Below you will find lattice parameter c and mean nearest-neighbour distance of 7 crystals of space group Fddd. The numbers come from TM calculations run in VASP 6.6.1.

```
crystal,c (Å),mean nearest-neighbour distance (Å)
Nb,9.82,2.75
Ti,9.41,2.77
Mo,8.91,2.64
WSi2,8.91,2.58
V,8.86,2.46
Al2Ru,8.78,2.57
TiSi2,8.51,2.52
```

In most cases a larger mean nearest-neighbour distance goes along with a larger lattice parameter c. The trend breaks for Ti and Nb. With 2.77 Å against 2.75 Å, the mean nearest-neighbour distance of Ti is larger, while its lattice parameter c of 9.41 Å is smaller than the 9.82 Å of Nb. Of all the crystals listed, Ti has the largest mean nearest-neighbour distance (2.77 Å) and V the smallest (2.46 Å).